# Calculated volume per atom and effective electron mass for crystals of four elements

The table below lists the volume per atom and effective electron mass of 11 crystals of four elements, all calculated with SCAN in VASP.

```
crystal    structure  volume per atom (Å³)  electron mass (mₑ)
Sr6BiSbN2      Fm-3m                 28.22                0.20
AlGaInP3        P3m1                 21.96                0.14
AlGa2As2P       P3m1                 21.88                0.08
NaGeNO           R3m                 17.11                0.34
LaTaSn2O6      Fm-3m                 15.78                0.28
KHf2BiO6        Pmm2                 13.85                1.25
Sr2ZrSnO6       I4/m                 13.58                0.53
HfGe2SnO8       Cmmm                 10.79                0.30
Mg4SiPbO8      F-43m                 10.63                0.28
Li2SbAsO6        R-3                 10.40                0.47
CaTiAl2O6     P4/mmm                  9.47                0.95
```

Looking at the effective electron mass, the values span from 0.08 mₑ for AlGa2As2P to 1.25 mₑ for KHf2BiO6. The effective electron mass and the volume per atom broadly move in opposite directions here, with a larger effective electron mass typically paired with a smaller volume per atom. KHf2BiO6 and Mg4SiPbO8 break the pattern: KHf2BiO6 has the larger effective electron mass of the two (1.25 mₑ versus 0.28 mₑ), and still its volume per atom (13.85 Å³) is larger than that of Mg4SiPbO8 (10.63 Å³). A further exception is found in Sr6BiSbN2 and AlGa2As2P, where Sr6BiSbN2 has the larger effective electron mass of the two (0.20 mₑ versus 0.08 mₑ) while its volume per atom (28.22 Å³) is larger than that of AlGa2As2P (21.88 Å³). If we separate out the 8 crystals that contain oxygen, their mean effective electron mass is 0.55 mₑ, against 0.14 mₑ for the remainder of the table.